## Calculated formation energy and volume per atom of crystals that contain sulfur

For 16 crystals that contain sulfur, the table reports the formation energy and volume per atom as calculated with LAK in VASP.

| crystal | structure | formation energy (eV/atom) | volume per atom (Å³) |
|---|---|---|---|
| YS | rock salt | −2.1817 | 21.76 |
| K3NaS2O8 | P-3m1 | −2.1232 | 14.07 |
| KScTeS | R3m | −1.6725 | 28.14 |
| ZrS | NiAs type | −1.6545 | 18.31 |
| K5PS4Cl2 | Amm2 | −1.5422 | 30.16 |
| Li5PS4Cl2 | Amm2 | −1.4727 | 18.59 |
| LiAlS2 | R3m | −1.3640 | 19.87 |
| NaLiSO | P3m1 | −1.2089 | 16.27 |
| CsLiSO | P3m1 | −1.1024 | 25.96 |
| Bi4TeSO4 | Cmmm | −1.0062 | 20.10 |
| LiBS2 | I-42d | −0.9688 | 14.95 |
| Zr6FeS2 | P-62m | −0.6018 | 19.08 |
| Zr6FeTeS | P-6 | −0.4914 | 20.52 |
| CuSiAsS | R3m | −0.3875 | 19.86 |
| AgBS2 | I-42d | −0.3797 | 16.83 |
| Hg5SeS4 | I-4m2 | −0.0657 | 28.37 |

The table reveals no clear link between the formation energy and the volume per atom.